A table of outward shift of the neighbours and density of states near the Fermi level for point defects in crystals that contain boron

For 13 point defects in crystals that contain boron I computed the outward shift of the neighbours and density of states near the Fermi level with PBE in VASP 6.6.1. The table gives the results.

| crystal | crystal structure | defect | mean outward shift of neighbours (Å) | DOS within 0.4 eV of the Fermi level (states/eV per atom) |
|---|---|---|---|---|
| MgHgB4C4 | P2/m | B vacancy (site 2 of 2), cell of 39 atoms | 0.178 | 0.25 |
| LaNiBN | P4/nmm | B-on-Ni antisite, cell of 32 atoms | -0.169 | 0.36 |
| Ti6Si2B | P-62m | Ti vacancy (11-fold site), cell of 26 atoms | -0.050 | 0.90 |
| TaAlB4 | Pmmm | B vacancy (site 2 of 2), cell of 23 atoms | 0.054 | 0.18 |
| YCo3B2 | P6/mmm | Y vacancy, cell of 35 atoms | -0.019 | 0.71 |
| LiB2C4 | Cmmm | Li vacancy, cell of 27 atoms | 0.021 | 0.22 |
| GaInBAs3 | P3m1 | Ga-on-In antisite, cell of 24 atoms | -0.118 | 0.06 |
| NaPt3B | P6/mmm | Na vacancy (20-fold site), cell of 29 atoms | -0.030 | 0.31 |
| LiGeB4 | Pmmm | B vacancy (site 1 of 2), cell of 23 atoms | 0.280 | 0.20 |
| AlInBAs3 | P3m1 | As-on-Al antisite, cell of 24 atoms | 0.128 | 0.17 |
| OsB2 | Pmmn | B vacancy, cell of 23 atoms | -0.072 | 0.19 |
| Mg3FeB8 | Cmmm | Mg vacancy (site 1 of 2), cell of 23 atoms | 0.047 | 0.33 |
| YB6 | Pm-3m | B vacancy, cell of 27 atoms | -0.062 | 0.15 |

Of all entries, the B vacancy in LiGeB4 shows the largest outward shift of the neighbours, at 0.280 Å, while the smallest outward shift of the neighbours belongs to the B-on-Ni antisite in LaNiBN, at -0.169 Å. In this table I see no clear relation between the outward shift of the neighbours and the density of states near the Fermi level.